## Calculated band gap, mean nearest-neighbour distance and surface energy of films that contain lithium

Shown below are 14 films that contain lithium with their band gap, mean nearest-neighbour distance and surface energy. All values were calculated with PBEsol using Quantum ESPRESSO 7.5.

```
crystal         crystal structure    film  band gap (eV)  mean nearest-neighbour distance (Å)  surface energy (J/m²)
NaLiV2O6(001)                C2/c   8.0 Å          3.081                                1.789                   0.36
Li2GeO3(100)               Cmc2_1   4.8 Å          3.725                                1.791                   0.60
LiCoO2(11-20)              P6_3mc   5.6 Å          0.000                                1.846                   2.17
LiNbO3(11-20)                 R3c   5.1 Å          3.587                                1.852                   0.94
Li2TaNbO6(010)               Amm2   6.6 Å          3.991                                1.866                   0.15
NaLiAl2O4(010)               C2/m   7.1 Å          3.143                                1.906                   1.81
Li2TiO3(010)                 Immm   3.9 Å          3.366                                1.947                   0.56
LiTiO2(001)              I4_1/amd   6.3 Å          0.000                                1.993                   0.93
LiInO2(110)              I4_1/amd   9.2 Å          1.684                                1.998                   1.47
LiFe6Ge4(0001)               R-3m  19.1 Å          0.000                                2.429                   1.75
LiAg(110)               CsCl type  13.2 Å          0.000                                2.671                   0.74
LiScTe2(11-20)                R3m   9.2 Å          0.799                                2.756                  -0.03
Li2MgPb(0001)            P6_3/mmc  13.0 Å          0.000                                2.834                   0.34
Li2MgTl(110)              Heusler   4.7 Å          0.000                                2.947                   0.59
```

The surface energy ranges from -0.03 J/m² for LiScTe2(11-20) to 2.17 J/m² for LiCoO2(11-20). In this table, the band gap and the surface energy show no clear relation to each other.